The table lists minimum direct gap, mean nearest-neighbour distance and density for 12 crystals of space group C2/c, calculated with r2SCAN in the unnamed code. The mean atomic mass column follows directly from each formula and was not calculated.

| crystal | minimum direct gap (eV) | mean nearest-neighbour distance (Å) | mean atomic mass (u) | density (g/cm³) |
|---|---|---|---|---|
| AuSbTe | 0.62 | 2.715 | 148.78 | 8.7 |
| Ta2Se5 | 0.30 | 2.437 | 108.11 | 7.2 |
| Ta2S5 | 0.77 | 2.300 | 74.60 | 5.7 |
| Sr3Si2As4 | 1.25 | 2.614 | 68.75 | 4.2 |
| Ta2O5 | 3.85 | 1.890 | 63.13 | 8.8 |
| VAg3O4 | 1.48 | 1.912 | 54.82 | 6.3 |
| NaMgAlSe3 | 1.92 | 2.465 | 51.87 | 3.5 |
| ScTaO4 | 4.43 | 1.938 | 48.32 | 7.3 |
| ScAlGaN3 | 2.69 | 2.067 | 30.61 | 5.2 |
| MgTeH2O5 | 3.22 | 1.560 | 25.99 | 3.6 |
| ScAlO3 | 4.52 | 1.908 | 23.99 | 4.2 |
| K2CO3 | 4.61 | 1.770 | 23.03 | 2.5 |

The minimum direct gap is largest for K2CO3, at 4.61 eV, and smallest for Ta2Se5, at 0.30 eV. The mean atomic mass and the minimum direct gap largely run against each other: a higher mean atomic mass usually comes with a smaller minimum direct gap.

Against this tendency, Ta2O5 has a higher mean atomic mass than NaMgAlSe3 (63.13 u against 51.87 u) and still a larger minimum direct gap (3.85 eV against 1.92 eV). Separating the 6 crystals that contain oxygen gives a mean minimum direct gap of 3.69 eV for them and 1.26 eV for the rest.